**Elastic constant C11 and maximum atomic spin moment across crystals that contain iron**

For 20 crystals that contain iron, we calculated the elastic constant C11 and maximum atomic spin moment with r2SCAN, using VASP, and collect the results here.

```
crystal                    C11 (GPa)  max. spin moment of an atom (μB)
FeNi3 (Cu3Au type)               298                              3.17
FeCo (CsCl type)                 301                              3.04
TaFe2W (Heusler)                 311                              1.90
Sr2YFeO6 (Fm-3m)                 299                              2.58
FeRh (CsCl type)                 302                              3.38
AlFe3 (Cu3Au type)               173                              2.54
FeRu2Sn (Heusler)                321                              3.31
FePd3 (Cu3Au type)               253                              3.51
FePt (CsCl type)                 110                              3.29
BaFeO3 (cubic perovskite)        252                              3.45
Sr2LuFeO6 (Fm-3m)                311                              2.57
GaFeCo2 (Heusler)                282                              2.91
AlFe2W (Heusler)                 250                              0.68
Fe3Ge (Cu3Au type)               213                              2.71
FePt3 (Cu3Au type)               326                              3.52
SrFeO3 (cubic perovskite)        278                              3.36
Sr2FeBiO6 (Fm-3m)                251                              4.04
Fe3Pt (Cu3Au type)               142                              3.05
Sr2FeRuO6 (Fm-3m)                299                              4.04
KFeF3 (cubic perovskite)         155                              3.72
```

Here the maximum atomic spin moment does not follow the elastic constant C11 in any obvious way. FePd3 and AlFe2W have nearly the same elastic constant C11 (253 GPa and 250 GPa) but clearly different maximum atomic spin moments (3.51 μB and 0.68 μB). Of all entries, FePt3 has the highest elastic constant C11, at 326 GPa, and FePt the lowest, at 110 GPa. The 3 crystals that contain platinum have a mean elastic constant C11 of 193 GPa, the others 268 GPa.